For this exercise we take 14 elemental crystals and tabulate their mean nearest-neighbour distance and density of states near the Fermi level, values that were calculated with LAK using VASP.

```
crystal	structure	mean nearest-neighbour distance (Å)	DOS within 0.2 eV of the Fermi level (states/eV per atom)
Sr	bcc	4.18	1.665
Sn	diamond	2.91	0.035
Ge	P-62m	2.91	0.459
Al	hcp	2.82	0.382
Mo	bcc	2.77	0.536
Re	hcp	2.76	0.765
W	hcp	2.76	0.750
W	bcc	2.76	0.345
Al	bcc	2.75	0.385
Os	hcp	2.69	0.563
Ir	P4_2/mnm	2.68	1.067
Cu	hcp	2.58	0.317
Si	P-62m	2.57	0.410
Be	hcp	2.21	0.063
```

In this set of crystals, knowing the density of states near the Fermi level tells us little about the mean nearest-neighbour distance. The density of states near the Fermi level ranges from 0.035 states/eV per atom for Sn up to 1.665 states/eV per atom for Sr.